# Crystals of space group P2/m: formation energy, maximum atomic spin moment and mean nearest-neighbour distance

For 11 crystals of space group P2/m we list here the formation energy, maximum atomic spin moment and mean nearest-neighbour distance, which were obtained from calculations with LDA, carried out in VASP 6.6.1. The mean atomic mass is listed alongside the calculated values, although it follows simply from the composition given by the formula.

\begin{tabular}{lrrrr}
\hline
crystal & formation energy (eV/atom) & max. spin moment of an atom (μB) & mean atomic mass (u) & mean nearest-neighbour distance (Å) \\
\hline
Fe3Au5 & 0.246 & 2.7 & 144.05 & 2.644 \\
Fe3CoPt8 & -0.125 & 2.9 & 148.93 & 2.625 \\
Fe3CoPd8 & -0.011 & 3.1 & 89.82 & 2.599 \\
FeNiPtIr & -0.003 & 2.5 & 125.46 & 2.580 \\
Fe3NiAu4 & 0.205 & 2.7 & 126.76 & 2.570 \\
Fe3Ni2Au3 & 0.162 & 2.6 & 109.48 & 2.522 \\
FeCoNiPt & -0.024 & 2.7 & 92.14 & 2.519 \\
Fe3Ni5 & 0.004 & 2.3 & 57.62 & 2.427 \\
Fe3CoNi8 & -0.052 & 2.7 & 58.00 & 2.424 \\
TiFe5Co6 & -0.035 & 2.6 & 56.72 & 2.390 \\
HfNbV2O8 & -3.057 & 1.3 & 41.77 & 1.943 \\
\hline
\end{tabular}

The mean nearest-neighbour distance and the mean atomic mass tend to go together: where the mean nearest-neighbour distance is larger, the mean atomic mass is mostly higher as well. The tendency does not hold everywhere. Compared with Fe3NiAu4, Fe3CoPd8 has the larger mean nearest-neighbour distance (2.599 Å against 2.570 Å) but a mean atomic mass that is lower, 89.82 u against 126.76 u. The series Fe3CoNi8 2.424 Å, Fe3CoPd8 2.599 Å, Fe3CoPt8 2.625 Å differs only in one element, taken from successively lower rows of the same group, and the mean nearest-neighbour distance grows at every step. The mean nearest-neighbour distances range from 1.943 Å for HfNbV2O8 up to 2.644 Å for Fe3Au5. Although the mean nearest-neighbour distance of Fe3CoPt8 (2.625 Å) is close to that of Fe3CoPd8 (2.599 Å), the two are clearly apart in mean atomic mass, with 148.93 u against 89.82 u.